**Table of computed surface energy and band gap for films with (100) faces that contain fluorine**

Listed below are 12 films with (100) faces that contain fluorine together with their surface energy and band gap. These quantities were computed with PBEsol, and the calculations were run in Quantum ESPRESSO.

```
crystal       crystal structure    film  surface energy (J/m²)  band gap (eV)
CsHF2(100)               I4/mcm   6.1 Å                  0.161          6.428
CsScF4(100)               I-4m2  16.2 Å                 -0.069          5.562
CaCdF4(100)                C2/m  18.7 Å                  0.402          4.288
BaIF(100)                P4/nmm   6.9 Å                  0.389          3.256
ZnCdF4(100)                Cmmm  13.9 Å                  0.519          2.461
LaTeF(100)               P4/nmm   4.3 Å                  0.445          2.047
ZnPbPF(100)              P4/nmm   5.9 Å                  0.594          0.772
BaZnAsF(100)             P4/nmm   6.3 Å                  0.679          0.616
MgFeF4(100)                Cmmm   6.7 Å                  0.490          0.177
Li2CrF6(100)           P4_2/mnm   9.1 Å                  0.892          0.000
PdF2(100)              P4_2/mnm   4.8 Å                  0.510          0.000
Li2AgF6(100)           P4_2/mnm   4.7 Å                  0.414          0.000
```

The values of the surface energy span the interval between -0.069 J/m², found for CsScF4(100), and 0.892 J/m², found for Li2CrF6(100). Crystals with a larger band gap generally have a lower surface energy, although the relation is not strict. One deviation concerns ZnCdF4(100) and Li2AgF6(100). The band gap is larger for ZnCdF4(100), at 2.461 eV against 0.000 eV, but the surface energy of ZnCdF4(100), 0.519 J/m², is higher than that of Li2AgF6(100), 0.414 J/m².